**Table of volume per atom, density and band gap for crystals that contain bromine**

Volume per atom, density and band gap were calculated for 9 crystals that contain bromine with LDA in Quantum ESPRESSO and are collected below.

```
crystal,structure,volume per atom (Å³),density (g/cm³),band gap (eV)
LiBr,CsCl type,19.9,3.6,3.07
Au2BrCl,R-3m,20.2,10.4,0.00
Y2BrNF2,P-6m2,16.8,5.1,2.46
Ag2BrCl,R-3m,20.5,6.7,0.42
Cu2BrCl,R-3m,16.2,6.2,0.18
WBrO2,P4/mmm,18.2,6.8,0.00
CaBr2,fluorite,27.7,4.0,3.46
Cu2IBr3,P-6m2,25.2,5.4,0.00
Ca2BrN,R-3m,19.0,3.8,2.22
```

In most rows a larger band gap goes with a lower density. Ag2BrCl vs Cu2IBr3: the band gap of Ag2BrCl is larger (0.42 eV vs 0.00 eV), its density higher (6.7 g/cm³ vs 5.4 g/cm³). Contrary to the trend. Mean band gap: 0.20 eV for the 3 crystals that contain chlorine, 1.87 eV for the others.